Formation energy and band gap in a set of crystals of space group P2_1/c

The table below lists the formation energy and band gap of 8 crystals of space group P2_1/c, all calculated with PBE in VASP.

| crystal | formation energy (eV/atom) | band gap (eV) |
|---|---|---|
| CoSb2 | -0.1715 | 0.00 |
| Hg3Cl2O2 | -0.4342 | 0.36 |
| SrMgTe4 | -0.8040 | 1.37 |
| LaTaO4 | -3.2661 | 3.48 |
| CaMgTe4 | -0.7901 | 1.39 |
| TiSe2O6 | -1.5316 | 2.50 |
| BaMgTe4 | -0.8146 | 1.02 |
| CsBSe3 | -0.5873 | 1.65 |

CoSb2 has the highest formation energy here, -0.1715 eV/atom, while LaTaO4 has the lowest formation energy, -3.2661 eV/atom. As a rule of thumb for this table, the band gap is smaller in crystals whose formation energy is higher.

The tendency does not hold everywhere. Compare CsBSe3 and BaMgTe4: the formation energy is -0.5873 eV/atom for CsBSe3 and -0.8146 eV/atom for BaMgTe4, while the band gap is 1.65 eV for CsBSe3 and 1.02 eV for BaMgTe4, so the band gap of CsBSe3 is larger. If we split the table, the 3 crystals that contain oxygen come to a mean formation energy of -1.7440 eV/atom, compared with -0.6335 eV/atom for the others.